Crystals of four elements, calculated mean nearest-neighbour distance, formation energy and density

The table lists mean nearest-neighbour distance, formation energy and density for 13 crystals of four elements, calculated with PBE in GPAW 26.7.0. The mean atomic mass column comes from the formula, not from the calculations.

| crystal | structure | mean nearest-neighbour distance (Å) | formation energy (eV/atom) | mean atomic mass (u) | density (g/cm³) |
|---|---|---|---|---|---|
| Li4GaBSb2 | R-3m | 2.7010 | 0.0077 | 44 | 4.213 |
| MnZnAl9Mo | P-6m2 | 2.6398 | −0.0376 | 38 | 3.951 |
| CdSnBiAs | R3m | 2.7241 | −0.0422 | 129 | 6.293 |
| GeSnBi4Te8 | C2/m | 3.0657 | −0.0427 | 146 | 7.418 |
| Al3In3Sb4P2 | Cm | 2.6054 | −0.1523 | 81 | 4.576 |
| Ga6BiSbAs4 | P-4m2 | 2.5560 | −0.2238 | 87 | 5.496 |
| ZnCdPb6Se8 | P2/m | 2.8666 | −0.5105 | 128 | 7.626 |
| MgZnSnSe4 | C2/m | 2.5498 | −0.5635 | 75 | 4.941 |
| HfTaVC3 | P-3m1 | 2.1970 | −0.6727 | 74 | 11.278 |
| Al5GaPN5 | P3m1 | 1.9628 | −0.9696 | 25 | 3.479 |
| K2ReICl5 | I4mm | 2.6959 | −1.2240 | 63 | 3.392 |
| ZrHfTi2S8 | P1 | 2.4563 | −1.2747 | 52 | 4.566 |
| Mg2HfGeO6 | R3 | 1.9810 | −2.5814 | 40 | 6.020 |

Of all entries, GeSnBi4Te8 has the largest mean nearest-neighbour distance, 3.0657 Å, and Al5GaPN5 the smallest mean nearest-neighbour distance, 1.9628 Å. A larger mean nearest-neighbour distance generally goes with a higher formation energy here, though not in every case. ZnCdPb6Se8 and MnZnAl9Mo go against this: ZnCdPb6Se8 has the larger mean nearest-neighbour distance (2.8666 Å against 2.6398 Å) but the lower formation energy (−0.5105 eV/atom against −0.0376 eV/atom). A further exception is GeSnBi4Te8 versus Li4GaBSb2. Despite the larger mean nearest-neighbour distance of GeSnBi4Te8, 3.0657 Å against 2.7010 Å, its formation energy is lower, −0.0427 eV/atom against 0.0077 eV/atom. Similar mean nearest-neighbour distance, different formation energy: Li4GaBSb2 at 2.7010 Å and 0.0077 eV/atom, K2ReICl5 at 2.6959 Å and −1.2240 eV/atom. Some of these crystals exist only on paper, and calculations of this kind do not show which ones can be made.